## Calculated densities of states near the Fermi level for crystals that contain silver

The values in the table are computed ones: the densities of states near the Fermi level of 9 crystals that contain silver, from PBE runs in Quantum ESPRESSO. We list the mean atomic mass as well, but it is fixed by the formula and not computed in these runs.

| crystal | structure | DOS within 0.2 eV of the Fermi level (states/eV per atom) | mean atomic mass (u) |
|---|---|---|---|
| Zr2Ag | Cmmm | 1.528 | 96.8 |
| Ta3AgW4 | Pm | 0.719 | 173.3 |
| NiAg3 | Pnnm | 0.606 | 95.6 |
| Hf2AgSb3 | P-4m2 | 0.483 | 138.4 |
| Ag2PdSn | Pm | 0.379 | 110.2 |
| Al3Ag | P2/c | 0.361 | 47.2 |
| CuAg2Sn | Pmmn | 0.298 | 99.5 |
| GaCu2Ag4Si | R-3m | 0.282 | 82.0 |
| AgAu4 | Immm | 0.260 | 179.2 |

For this set of crystals there is no obvious connection between the density of states near the Fermi level and the mean atomic mass. The density of states near the Fermi level spans the range from 0.260 states/eV per atom for AgAu4 to 1.528 states/eV per atom for Zr2Ag.